I calculated the band gap and ionisation energy of 6 films that contain nitrogen with RPBE in SIESTA 5.4.2 and list the results in the table below. For the crystal structures, I relied on a prior relaxation performed with PBE.

```
crystal        crystal structure    film  band gap (eV)  ionisation energy (eV)
AlGaPN(11-20)               P3m1   5.3 Å            1.1                     5.2
InN(10-10)              wurtzite   6.2 Å            0.8                     5.0
GaInN2(110)                I-42d   5.1 Å            0.7                     4.9
ZnSiN2(11-20)               P3m1   9.2 Å            1.1                     4.8
GeSnN2(010)                 Ima2   7.8 Å            1.2                     4.4
Ba3SbN(11-20)           P6_3/mmc  15.2 Å            0.8                     1.3
```

Sorting the crystals by ionisation energy reveals no clear pattern in the band gap. AlGaPN(11-20) shows the highest ionisation energy in the table, 5.2 eV, while Ba3SbN(11-20) shows the lowest, 1.3 eV.